We calculated the lattice parameter a, Fermi velocity and density of states near the Fermi level of 7 crystals of space group I4/mmm that contain aluminium with RPBE, using SIESTA 5.4.2. The results are shown in the table below. The column with the mean atomic mass is different from the others, because it depends only on the formula and not on any calculation.

| crystal | a (Å) | mean Fermi velocity (×10⁵ m/s) | DOS within 0.2 eV of the Fermi level (states/eV per atom) | mean atomic mass (u) |
|---|---|---|---|---|
| TiTaAl2 | 4.0225 | 4.290 | 0.6 | 71 |
| TiAl2W | 3.9252 | 4.172 | 0.6 | 71 |
| TaAl3 | 3.8683 | 3.449 | 0.2 | 65 |
| Al3W | 3.8464 | 3.771 | 0.7 | 66 |
| Al3Mo | 3.8149 | 3.019 | 0.8 | 44 |
| Al2Ni | 3.1909 | 7.906 | 0.3 | 38 |
| Al2Co | 3.0656 | 3.034 | 0.5 | 38 |

Of all the crystals in the table, TiTaAl2 has the largest lattice parameter a, at 4.0225 Å, and Al2Co has the smallest lattice parameter a, at 3.0656 Å. The mean atomic mass and the lattice parameter a tend to go together here. In most cases, a crystal whose mean atomic mass is higher also has a lattice parameter a that is larger, although there can be exceptions. One exception is given by Al3W and TaAl3, with values of mean atomic mass of 66 u and 65 u and values of lattice parameter a of 3.8464 Å and 3.8683 Å. Here the crystal with the higher mean atomic mass, Al3W, has the smaller lattice parameter a.